Computed band gap, electron affinity and mean nearest-neighbour distance, films that contain sulfur

Calculated band gap, electron affinity and mean nearest-neighbour distance for 14 films that contain sulfur are tabulated here. Method: r2SCAN, program: VASP.

| crystal | crystal structure | film | band gap (eV) | electron affinity (eV) | mean nearest-neighbour distance (Å) |
|---|---|---|---|---|---|
| HgS(110) | zinc blende | 16.6 Å | 0.52 | 5.224 | 2.503 |
| Zr2HfS6(11-20) | P-3m1 | 4.7 Å | 0.63 | 4.786 | 2.481 |
| TlS(100) | I4/mcm | 11.5 Å | 1.33 | 4.573 | 2.752 |
| InAgS2(110) | I-42d | 8.4 Å | 1.61 | 4.484 | 2.441 |
| Li2GePbS4(100) | I-42m | 6.5 Å | 2.28 | 4.288 | 2.359 |
| CuInS2(110) | I-42d | 5.8 Å | 1.21 | 4.116 | 2.286 |
| BiSI(010) | Pnma | 6.2 Å | 1.77 | 4.026 | 2.704 |
| Cd3TeSeS(100) | Imm2 | 4.4 Å | 2.01 | 3.591 | 2.559 |
| BPS4(100) | I-4 | 13.2 Å | 2.42 | 3.370 | 1.940 |
| MgS(10-10) | P6_3mc | 3.5 Å | 1.58 | 3.313 | 2.273 |
| TlBS3(010) | P2_1/c | 11.8 Å | 2.26 | 2.663 | 2.158 |
| Lu2S3(0001) | R-3c | 6.0 Å | 2.32 | 2.553 | 2.511 |
| BaSnS2(010) | P2_1/c | 6.0 Å | 2.48 | 1.622 | 2.679 |
| K2S(111) | antifluorite | 8.6 Å | 2.51 | 0.814 | 3.203 |

The mean nearest-neighbour distance ranges from 1.940 Å for BPS4(100) to 3.203 Å for K2S(111). This table shows no consistent relation between the mean nearest-neighbour distance and the band gap.